Computed formation energy, maximum atomic spin moment, Fermi velocity and degree of spin polarisation near the Fermi level for crystals that contain nickel

Listed below are 7 crystals that contain nickel together with their formation energy, maximum atomic spin moment, Fermi velocity and degree of spin polarisation near the Fermi level. These values were obtained from calculations with PBE performed in SIESTA 5.4.2.

```
crystal   structure  formation energy (eV/atom)  max. spin moment of an atom (μB)  mean Fermi velocity (×10⁵ m/s)  degree of spin polarisation (%)
CoNi2Pt        Pmm2                     -0.0223                               1.9                            2.14                            74.34
CoNiPd         P3m1                      0.0719                               1.9                            2.92                            73.42
CoNiPt2        Cmmm                     -0.0888                               1.9                            2.95                            65.70
Fe2NiPt        P3m1                      0.0002                               2.9                            2.93                            65.02
CoNi2Rh        C2/m                      0.0344                               1.7                            2.87                            57.83
Fe2NiPt        Pmmm                     -0.1672                               2.9                            4.21                            51.97
FeNiPtIr       P2/m                     -0.0661                               3.0                            3.40                            35.61
```

The highest formation energy in the table was found for CoNiPd (0.0719 eV/atom), the lowest for Fe2NiPt (Pmmm) (-0.1672 eV/atom). In most cases, a higher Fermi velocity was accompanied by a lower formation energy. A comparison of CoNiPd and CoNi2Pt gave a contrary result: CoNiPd had a higher Fermi velocity (2.92 ×10⁵ m/s, against 2.14 ×10⁵ m/s for CoNi2Pt), but its formation energy was higher (0.0719 eV/atom, against -0.0223 eV/atom). Averaged over the 3 crystals that contain iron, the formation energy was -0.0777 eV/atom, compared with -0.0012 eV/atom for the remaining crystals. For CoNiPd and CoNiPt2, the Fermi velocity nearly coincided (2.92 ×10⁵ m/s against 2.95 ×10⁵ m/s), but the formation energy did not (0.0719 eV/atom against -0.0888 eV/atom).